For 6 films that contain copper, the work function and density of states near the Fermi level were calculated with PBE+D3. The calculations were done in CP2K 2026.2. The table shows the results. These calculations start from structures that had already been relaxed with PBEsol.

| crystal | crystal structure | film | work function (eV) | DOS within 0.2 eV of the Fermi level (states/eV per atom) |
|---|---|---|---|---|
| Mg3Zn2CuO6(10-10) | – | 10 Å, Cu at the surface | 5.9 | 0.42 |
| CuS2(001) | Pa-3 | 11.4 Å | 5.0 | 0.45 |
| Cu3Au(111) | – | 11 Å, Cu at the surface | 5.0 | 0.36 |
| CuAu3Sn4(100) | C2/m | 5.4 Å | 4.5 | 0.48 |
| Al2Cu(010) | Cmcm | 5.8 Å | 4.4 | 0.48 |
| LaCuSb2(100) | P4/nmm | 8.7 Å | 3.7 | 0.38 |

The largest work function in the table belongs to Mg3Zn2CuO6(10-10) (5.9 eV). The smallest work function belongs to LaCuSb2(100) (3.7 eV). There is no obvious pattern linking the density of states near the Fermi level to the work function in these data.